We look at the elastic constant C13 and mean nearest-neighbour distance of 7 crystals that contain lead. The numbers are calculated, not measured. The method is r2SCAN, and the program is the unnamed code.

```
crystal,C13 (GPa),mean nearest-neighbour distance (Å)
SrGe2PbO6 (P4/mmm),132,2.064
Ba2TiPbO6 (P4/mmm),89,2.184
Ti2Pb2O5 (P4/mmm),65,2.134
SiPb (NiAs type),47,2.937
CdPbAs2 (I-42d),40,2.675
Pb3Te2S (P-3m1),35,3.139
Pb4TeSe3 (R3m),24,3.007
```

Look at the mean nearest-neighbour distance and the elastic constant C13 side by side. Where the mean nearest-neighbour distance is larger, the elastic constant C13 is mostly lower. Compare Ba2TiPbO6 with Ti2Pb2O5. The mean nearest-neighbour distance of Ba2TiPbO6 is larger, 2.184 Å against 2.134 Å. But the elastic constant C13 of Ba2TiPbO6 is higher, 89 GPa against 65 GPa.